# Density, isotopically pure lattice thermal conductivity at 300 K and volume per atom computed for a set of crystals of three elements

The density, isotopically pure lattice thermal conductivity at 300 K and volume per atom of 6 crystals of three elements were computed at the PET-OMAD-S level with UPET 0.3.1. The table below collects the results. The mean atomic mass was not a result of the calculations. It followed directly from the formula.

| crystal | structure | mean atomic mass (u) | density (g/cm³) | lattice thermal conductivity at 300 K, single isotopes (W/(m K)) | volume per atom (Å³) |
|---|---|---|---|---|---|
| GaB2Sb3 | P3m1 | 76.1 | 6.037 | 27.4 | 20.93 |
| Cu3SbSe4 | I-42m | 78.5 | 5.896 | 3.7 | 22.12 |
| MgCdO2 | I-42d | 42.2 | 5.048 | 14.2 | 13.88 |
| CsScSe2 | R-3m | 84.0 | 4.974 | 2.4 | 28.03 |
| Sr2CaTe3 | P-3m1 | 99.7 | 4.823 | 5.7 | 34.32 |
| MgBe3Se4 | P-43m | 45.9 | 3.999 | 32.2 | 19.06 |

Sorted by volume per atom, the crystals appeared in exactly the same order as when sorted by mean atomic mass, without exception. Sr2CaTe3 had the largest volume per atom in the table (34.32 Å³), and MgCdO2 had the smallest volume per atom (13.88 Å³).